# Formation energy and volume per atom of crystals that contain silicon

The table below lists formation energy and volume per atom for 11 crystals that contain silicon. All values were calculated with PBEsol in VASP 6.6.1.

```
crystal      structure  formation energy (eV/atom)  volume per atom (Å³)
Si2GeSn         P2_1/m                        0.09                  24.0
NiPd3Ir2Si3         Pm                       −0.62                  13.4
Si5Sn3C6           R3m                        0.75                  14.5
ZrHfPdPtSi2     Pmc2_1                       −1.14                  15.9
Si3Sn2C             Cm                        0.29                  19.3
La2HgSi2Pb        Imm2                       −0.47                  25.2
VSi3C4            P3m1                       −0.13                  10.6
CoPt2Si6         P-3m1                       −0.54                  14.7
Ti2NbNi2Si3         Pm                       −0.48                  13.7
Ni2IrSi6         P-3m1                       −0.49                  13.8
Pt4SiGe         Pmc2_1                       −0.51                  14.9
```

Sorting by volume per atom doesn't bring the formation energy into any clear order. Si5Sn3C6 and CoPt2Si6 have nearly the same volume per atom, 14.5 Å³ and 14.7 Å³. Their formation energy differs clearly, 0.75 eV/atom against −0.54 eV/atom.